The table lists outward shift of the neighbours and maximum shift of a host atom for 10 silicon vacancies in crystals that contain germanium, calculated with Tersoff in LAMMPS 22 Jul 2025.

```
crystal  crystal structure                                                                                       defect  mean outward shift of neighbours (Å)  max. shift of a host atom (Å)
Si3Ge5                P3m1                                                   Si vacancy (site 2 of 3), cell of 31 atoms                                 0.121                            0.1
SiGe7                   Cm                                                                 Si vacancy, cell of 31 atoms                                 0.121                            0.1
Si3Ge                   Cm                                                   Si vacancy (site 2 of 9), cell of 23 atoms                                 0.139                            0.2
SiGe                 P-6m2                                                                 Si vacancy, cell of 35 atoms                                 0.147                            0.2
Si13Ge3                 Pm                                                 Si vacancy (site 10 of 13), cell of 31 atoms                                 0.190                            0.2
Si4Ge                I-4m2                                                   Si vacancy (site 2 of 5), cell of 49 atoms                                 0.261                            0.3
Si5Ge3                Amm2         Si vacancy (next to 4 Si), +4.5% biaxial strain in the (001) plane, cell of 31 atoms                                 0.279                            0.3
Si2Ge                 C2/m  Si vacancy (next to 2 Ge and 2 Si), −3% biaxial strain in the (001) plane, cell of 35 atoms                                -0.170                            0.6
Si6Ge                 C2/m                                                   Si vacancy (site 6 of 6), cell of 27 atoms                                 0.506                            0.8
Si4Ge3                 R3m                                                   Si vacancy (site 6 of 8), cell of 41 atoms                                -0.591                            2.5
```

Sorting by the outward shift of the neighbours gives no clear trend in the maximum shift of a host atom.